Below are the change in volume per atom and distance to the site's neighbours of 6 point defects in crystals that contain aluminium. None of these values is measured: each was calculated with GFN1-xTB, using tblite 0.8.0.

```
crystal      crystal structure                                                                defect  change in volume (%)  mean distance to neighbours (Å)
AlGa2As3                  P3m1                                            Si-doped, cell of 36 atoms                 1.243                             2.38
Al4GaP5                    R3m                                            Cd-doped, cell of 30 atoms                 2.187                             2.69
Al3Ga2As3P2                 Cm                                                              16.7% Si                 1.407                             2.34
Al2AsP                     R3m  Ge-doped, +4.5% biaxial strain in the (0001) plane, cell of 28 atoms                −0.622                             2.56
AlAs               zinc blende                                                              12.5% Bi                 8.680                             2.58
GaAlP2                  Pmc2_1                                            In-doped, cell of 32 atoms                 1.080                             2.62
```

The distance to the site's neighbours and the change in volume per atom do not appear to be related in any clear way for these crystals. Of the crystals in the table, AlAs with 12.5% Bi has the largest change in volume per atom (8.680 %) and Ge-doped Al2AsP the smallest change in volume per atom (−0.622 %).